**Worked example with crystals that contain oxygen and their minimum direct gaps**

For this exercise we took 15 crystals that contain oxygen and calculated their minimum direct gaps with B3PW91, using VASP 6.6.1. The results are in the table. We did not relax the structures in this step. They had already been relaxed with r2SCAN. The mean atomic mass depended only on the formula, so it was not part of the calculated results.

<table>
<tr><th>crystal</th><th>structure</th><th>minimum direct gap (eV)</th><th>mean atomic mass (u)</th></tr>
<tr><td>ZnInNO</td><td>Pmc2_1</td><td>1.646</td><td>53</td></tr>
<tr><td>BiSbSeO2</td><td>Cmmm</td><td>2.082</td><td>88</td></tr>
<tr><td>ZnGaNO</td><td>Pmc2_1</td><td>2.934</td><td>41</td></tr>
<tr><td>CuAgBi2O4</td><td>P-6m2</td><td>3.014</td><td>82</td></tr>
<tr><td>Sr2PbO4</td><td>I4/mmm</td><td>3.379</td><td>64</td></tr>
<tr><td>SiGeSn2O8</td><td>I-4m2</td><td>3.831</td><td>39</td></tr>
<tr><td>Sc2CuAgO4</td><td>P-6m2</td><td>3.967</td><td>41</td></tr>
<tr><td>Ga2O3</td><td>C2/m</td><td>4.431</td><td>37</td></tr>
<tr><td>Ti2SiGeO8</td><td>I-4m2</td><td>4.635</td><td>27</td></tr>
<tr><td>Ta2ZnO6</td><td>P4_2/mnm</td><td>4.719</td><td>58</td></tr>
<tr><td>LiGaO2</td><td>I4_1/amd</td><td>5.785</td><td>27</td></tr>
<tr><td>LiScO2</td><td>I4_1/amd</td><td>5.967</td><td>21</td></tr>
<tr><td>Sr2SiO4</td><td>I4/mmm</td><td>6.554</td><td>38</td></tr>
<tr><td>Zr2SiGeO8</td><td>I-4m2</td><td>6.988</td><td>34</td></tr>
<tr><td>Ca2SiO4</td><td>I4/mmm</td><td>7.233</td><td>25</td></tr>
</table>

Looking down the minimum direct gap column, we found the largest value for Ca2SiO4 (7.233 eV) and the smallest for ZnInNO (1.646 eV). The mean atomic mass and the minimum direct gap tended to move in opposite directions. Crystals whose mean atomic mass was higher mostly had a minimum direct gap that was smaller. The trend did not hold for every pair. Ta2ZnO6 had the higher mean atomic mass (58 u against 39 u), yet its minimum direct gap (4.719 eV) was larger than that of SiGeSn2O8 (3.831 eV). We found a further exception when we compared Sr2SiO4 with Ti2SiGeO8. The mean atomic mass of Sr2SiO4 was higher, at 38 u against 27 u, while its minimum direct gap was larger, at 6.554 eV against 4.635 eV. The mean minimum direct gap was 5.848 eV for the 5 crystals that contain silicon and 3.792 eV for all the others.